## Calculated minimum direct gaps of crystals of space group Cmmm

We consider 12 crystals of space group Cmmm. Their minimum direct gaps were calculated at the G0W0@PBE level with VASP 6.6.1 and are listed in the table. All structures used here were relaxed beforehand with PBE. The mean atomic mass needs no calculation, since it follows from the chemical formula alone.

```
crystal,minimum direct gap (eV),mean atomic mass (u)
Ca3ZnF8,8.42,28.1
HfSnO4,3.68,60.2
ZrTiO4,3.58,33.8
SiCO4,3.47,17.3
Hf3TiO8,3.22,59.3
HfSn3O8,2.98,55.2
NbAlO4,2.91,30.6
TaBiO4,2.62,75.7
W2TeO9,2.18,53.3
Sc3InN4,1.71,38.2
Sc3GaN4,1.44,32.6
Sc3AlN4,1.16,27.2
```

Among these crystals, Ca3ZnF8 has the largest minimum direct gap, 8.42 eV, and Sc3AlN4 the smallest, 1.16 eV. For these crystals, knowing the minimum direct gap says little about the mean atomic mass. The minimum direct gap rises steadily through the series Sc3AlN4 1.16 eV, Sc3GaN4 1.44 eV, Sc3InN4 1.71 eV, in which one element moves down its group. The 3 crystals that contain nitrogen have a mean minimum direct gap of 1.44 eV, the others one of 3.67 eV.